**Crystals of three elements: Young's modulus, transverse speed of sound, longitudinal speed of sound and mean nearest-neighbour distance**

For 13 crystals of three elements, the Young's modulus, transverse speed of sound, longitudinal speed of sound and mean nearest-neighbour distance were calculated with MACE-MPA-0 using MACE, and the results are given below.

| crystal | structure | Young's modulus (GPa) | transverse speed of sound (km/s) | longitudinal speed of sound (km/s) | mean nearest-neighbour distance (Å) |
|---|---|---|---|---|---|
| HfSn3Se8 | Cmmm | 24.9 | 1.2 | 2.9 | 2.767 |
| NiPtMo2 | P2/m | 187.7 | 2.3 | 5.0 | 2.700 |
| ZrTaSi | Pnma | 247.1 | 3.3 | 5.6 | 2.666 |
| HfFeNi | P-4m2 | 184.8 | 2.5 | 4.8 | 2.584 |
| ScNbP2 | Pmc2_1 | 147.8 | 3.3 | 6.4 | 2.558 |
| Al8CoCu3 | C222 | 108.9 | 3.0 | 6.1 | 2.497 |
| Hf5As5O2 | C2/m | 132.6 | 2.2 | 4.3 | 2.394 |
| YOs4P12 | Im-3 | 268.8 | 3.7 | 6.6 | 2.367 |
| Fe2SiGe | P2_1 | 254.0 | 3.7 | 6.2 | 2.316 |
| Ta3NbC5 | Cm | 351.8 | 3.7 | 6.3 | 2.178 |
| FeMoB2 | Pmc2_1 | 336.9 | 4.1 | 7.4 | 1.977 |
| TaVB4 | Pmma | 571.8 | 5.2 | 8.3 | 1.938 |
| Co3Ni3N2 | P321 | 175.1 | 2.8 | 5.7 | 1.859 |

The mean nearest-neighbour distance ranges from 1.859 Å for Co3Ni3N2 to 2.767 Å for HfSn3Se8. Crystals with a higher longitudinal speed of sound mostly have a smaller mean nearest-neighbour distance. Compared with Co3Ni3N2, YOs4P12 has a higher longitudinal speed of sound (6.6 km/s against 5.7 km/s) but a larger mean nearest-neighbour distance (2.367 Å against 1.859 Å), which runs against the trend. Likewise, ZrTaSi has a higher longitudinal speed of sound than Hf5As5O2 (5.6 km/s and 4.3 km/s), while its mean nearest-neighbour distance is larger, with 2.666 Å compared with 2.394 Å. A similar longitudinal speed of sound does not mean a similar mean nearest-neighbour distance here: ZrTaSi and Co3Ni3N2 have 5.6 km/s and 5.7 km/s, but 2.666 Å and 1.859 Å.